**Calculated minimum direct gap and effective electron mass for crystals that contain oxygen**

Calculations with r2SCAN in VASP supplied the minimum direct gap and effective electron mass for the 7 crystals that contain oxygen listed here. Relaxation of the crystal structures preceded these calculations and was carried out with PBE. The column for mean atomic mass stands apart from the others, since it is obtained from the formula alone.

```
crystal	mean atomic mass (u)	minimum direct gap (eV)	electron mass (mₑ)
LiIO4 (I4_1/a)	32.97	2.8	0.67
ZrTiGe2O6 (Pmm2)	38.03	2.5	0.44
MgHfO3 (I4/mcm)	50.16	2.8	0.35
Hf2SiSnO8 (I-4m2)	52.65	3.9	0.58
ZrHfO4 (R-3m)	55.62	4.1	0.97
Ba2SrHf3O9 (P4/mmm)	69.45	4.4	0.49
ScTaPb2O6 (Fm-3m)	73.63	3.0	0.29
```

Read row by row, the table suggests that the mean atomic mass mostly follows the minimum direct gap upward. The tendency does not hold everywhere. For ZrHfO4, the minimum direct gap is 4.1 eV, above the 3.0 eV of ScTaPb2O6, but the mean atomic mass of ZrHfO4, 55.62 u, is lower than that of ScTaPb2O6, 73.63 u. Those 4 crystals that contain hafnium average 3.8 eV in minimum direct gap, while the remaining ones average 2.8 eV. The largest minimum direct gap in the table belongs to Ba2SrHf3O9 (4.4 eV), the smallest to ZrTiGe2O6 (2.5 eV). A calculation of this type cannot establish that a crystal can be made, and some of those considered here are so far known only from theory.